## Transverse speed of sound, minimum optical phonon frequency and longitudinal speed of sound for a set of crystals that contain magnesium

Below are the transverse speed of sound, minimum optical phonon frequency and longitudinal speed of sound of 6 crystals that contain magnesium. The values are results of PBE+D3(BJ) calculations carried out with VASP.

```
crystal  structure  transverse speed of sound (km/s)  min. optical phonon at Γ (cm⁻¹)  longitudinal speed of sound (km/s)
Mg2AsI         R3m                               1.7                               40                                 3.4
Mg2AsBr        R3m                               1.9                               47                                 3.8
MgHgS2        P3m1                               1.7                               41                                 4.0
Mg2PBr         R3m                               2.1                               56                                 4.3
CaMgHN      I4_1md                               4.8                              120                                 7.7
Li2MgO2      P-3m1                               5.8                              315                                 9.3
```

The minimum optical phonon frequency and the transverse speed of sound tend to increase together: crystals with a higher minimum optical phonon frequency mostly have a higher transverse speed of sound.